### Crystals of the WC type: mean nearest-neighbour distance and density

We calculated the mean nearest-neighbour distance and density of 9 crystals of the WC type with SevenNet-l3i5, using SevenNet. The table collects the results. Mean atomic mass comes straight from the formula, not from the calculations.

```
crystal  mean nearest-neighbour distance (Å)  density (g/cm³)  mean atomic mass (u)
BP                                      2.21             3.19                    21
CoNi                                    2.48             9.08                    59
AlP                                     2.56             2.89                    29
GaP                                     2.59             4.84                    50
NiPd                                    2.63            10.23                    83
CuPt                                    2.67            15.31                   129
AgMo                                    2.78            10.18                   102
InP                                     2.82             5.45                    73
TbTe                                    3.13             7.96                   143
```

Crystals with a higher mean atomic mass mostly have a larger mean nearest-neighbour distance too. CuPt and InP go against this. CuPt has the higher mean atomic mass, 129 u to 73 u, while its mean nearest-neighbour distance of 2.67 Å is smaller than the 2.82 Å of InP. The mean nearest-neighbour distance ranges from 2.21 Å for BP up to 3.13 Å for TbTe. BP 2.21 Å, AlP 2.56 Å, GaP 2.59 Å, InP 2.82 Å. Going down the group, the mean nearest-neighbour distance rises at each step.